This table collects PET-MAD-S 1.6 results for the volume per atom, elastic constant C12, Poisson's ratio and elastic constant C11 of 7 crystals that contain bismuth. I performed the calculations with UPET.

| crystal | volume per atom (Å³) | C12 (GPa) | Poisson's ratio | C11 (GPa) |
|---|---|---|---|---|
| LaBi (rock salt) | 36.84 | 11 | 0.257 | 97.9 |
| CaMgBiF (P4/nmm) | 22.34 | 22 | 0.286 | 95.3 |
| Na6BiP (P-6m2) | 26.85 | 22 | 0.295 | 40.5 |
| AlGa4Bi5 (I-4) | 32.19 | 26 | 0.260 | 68.4 |
| LiBeBi (P6_3/mmc) | 20.92 | 38 | 0.263 | 131.2 |
| YPdBi (half-Heusler) | 24.89 | 65 | 0.309 | 123.9 |
| NaLiVBiO6 (R3) | 11.85 | 85 | 0.229 | 190.8 |

In general, the elastic constant C12 is lower where the volume per atom is larger, although the trend is not strict. An exception: AlGa4Bi5 has a larger volume per atom than CaMgBiF (32.19 Å³ against 22.34 Å³), yet its elastic constant C12 of 26 GPa is higher than the 22 GPa of CaMgBiF. Of all entries, LaBi has the largest volume per atom (36.84 Å³) and NaLiVBiO6 the smallest (11.85 Å³).